### Crystals of space group I-4: formation energies

For 12 crystals of space group I-4, the formation energies were calculated with PBEsol using GPAW 26.7.0, and the results are given below. The mean atomic mass was not calculated with the method above. It follows from the chemical formula.

| crystal | mean atomic mass (u) | formation energy (eV/atom) |
|---|---|---|
| MgCu2GeTe4 | 91.8 | −0.23 |
| AlGaCu2Te4 | 91.8 | −0.27 |
| MgCdSn2As4 | 84.2 | −0.18 |
| Li2AlInTe4 | 83.3 | −0.62 |
| AlGaCu2Se4 | 67.5 | −0.53 |
| Cu2ZnSnS4 | 54.9 | −0.50 |
| ScZnCdCuS4 | 51.8 | −0.94 |
| MgCdGe2P4 | 50.7 | −0.20 |
| AlGaCu2S4 | 44.0 | −0.73 |
| Ca2WTeO8 | 43.3 | −2.27 |
| ZrHfTiSiO8 | 39.5 | −3.24 |
| ZnAl2S4 | 35.4 | −1.02 |

The formation energy and the mean atomic mass tend to rise together: a higher formation energy usually goes with a higher mean atomic mass. An exception is MgCdGe2P4, whose formation energy of −0.20 eV/atom is higher than that of Li2AlInTe4 (−0.62 eV/atom), while its mean atomic mass, 50.7 u, is lower than that of Li2AlInTe4, 83.3 u. Among these crystals, the formation energy is highest for MgCdSn2As4 (−0.18 eV/atom) and lowest for ZrHfTiSiO8 (−3.24 eV/atom).